For 9 point defects in crystals that contain phosphorus, the outward shift of the neighbours and maximum shift of a host atom were calculated with SevenNet-0, using SevenNet. The results are given in the following table.

| crystal | crystal structure | defect | mean outward shift of neighbours (Å) | max. shift of a host atom (Å) |
|---|---|---|---|---|
| Al3Sb2P | Imm2 | P-on-Sb antisite, cell of 30 atoms | −0.2 | 0.261 |
| AlB3P4 | P-43m | B vacancy, cell of 31 atoms | 0.0 | 0.273 |
| Ga2In2AsP3 | Pmm2 | In-on-As antisite, cell of 32 atoms | 0.1 | 0.201 |
| Al6AsP5 | P3m1 | Al vacancy (site 1 of 6), cell of 47 atoms | −0.3 | 0.355 |
| GaAlP2 | P3m1 | Al vacancy, cell of 35 atoms | −0.3 | 0.275 |
| Al3As2P | I-4m2 | Al-on-As antisite, cell of 30 atoms | 0.1 | 0.105 |
| LiZnP | half-Heusler | Li vacancy, cell of 23 atoms | 0.0 | 0.083 |
| FeNiP | P-62m | Ni vacancy, cell of 26 atoms | −0.1 | 0.164 |
| Fe3PO7 | R3m | O vacancy (2-fold site), cell of 32 atoms | −0.3 | 0.369 |

The largest maximum shift of a host atom in the table is that of the O vacancy in Fe3PO7, at 0.369 Å, and the smallest is that of the Li vacancy in LiZnP, at 0.083 Å. A larger outward shift of the neighbours mostly goes together with a smaller maximum shift of a host atom in this table. One departure from this concerns the In-on-As antisite in Ga2In2AsP3 and the Li vacancy in LiZnP. Although the outward shift of the neighbours of the In-on-As antisite in Ga2In2AsP3 is larger, at 0.1 Å against 0.0 Å, its maximum shift of a host atom is larger, at 0.201 Å against 0.083 Å.